Density and volume per atom of crystals that contain arsenic

9 crystals that contain arsenic listed. Their density and volume per atom were calculated with PBE, run in VASP.

\begin{tabular}{lrrr}
\hline
crystal & structure & density (g/cm³) & volume per atom (Å³) \\
\hline
Zn3As & Cu3Au type & 6.7 & 16.7 \\
Ta3As5 & P4/mmm & 11.2 & 16.9 \\
AlAs3 & P6\_3 & 4.9 & 21.2 \\
Ga2As5 & Cmmm & 5.6 & 21.6 \\
Ga3AsP2 & P-4m2 & 4.4 & 21.8 \\
AlAs3 & P6\_322 & 4.8 & 21.9 \\
Si5As3 & P-31m & 3.4 & 22.3 \\
Mg3As2 & Pm-3m & 3.1 & 23.8 \\
In4SbAs3 & I-42m & 5.4 & 31.3 \\
\hline
\end{tabular}

- Volume per atom runs from 16.7 Å³ for Zn3As up to 31.3 Å³ for In4SbAs3.
- Density and volume per atom tend to move in opposite directions here. There are exceptions.
- In4SbAs3 and Ga3AsP2 go against this. Density: 5.4 g/cm³ for In4SbAs3, 4.4 g/cm³ for Ga3AsP2. Volume per atom: 31.3 Å³ for In4SbAs3, 21.8 Å³ for Ga3AsP2. So In4SbAs3 has the higher density but the larger volume per atom.
- The atoms of In4SbAs3 are heavier on average than those of Ga3AsP2: 101 u against 58 u. That is why In4SbAs3 is denser even with the larger volume per atom. Density is mean atomic mass over volume per atom.